**Notes on net spin moments per atom of crystals that contain oxygen**

I ran HSE03 calculations in the unnamed code for 6 crystals that contain oxygen and collected their net spin moments per atom in the table below. I did not relax the structures with the method used for these numbers. They were relaxed with LDA first. The mean atomic mass needs no calculation beyond the formula itself.

```json
[
  {"crystal": "MnNi6O8 (Fm-3m)", "net moment per atom (μB)": 1.00, "mean atomic mass (u)": 36},
  {"crystal": "CoNi2O3 (Immm)", "net moment per atom (μB)": 1.17, "mean atomic mass (u)": 37},
  {"crystal": "CrPdO2 (C2/m)", "net moment per atom (μB)": 0.00, "mean atomic mass (u)": 48},
  {"crystal": "La2MnRuO6 (Fm-3m)", "net moment per atom (μB)": 0.33, "mean atomic mass (u)": 53},
  {"crystal": "Gd2MnRuO6 (Fm-3m)", "net moment per atom (μB)": 1.73, "mean atomic mass (u)": 57},
  {"crystal": "MnPt6O8 (Fm-3m)", "net moment per atom (μB)": 0.20, "mean atomic mass (u)": 90}
]
```

Gd2MnRuO6 has the largest net spin moment per atom in the table, 1.73 μB, and CrPdO2 has the smallest net spin moment per atom, 0.00 μB. In this set, knowing the mean atomic mass of a crystal tells me little about its net spin moment per atom.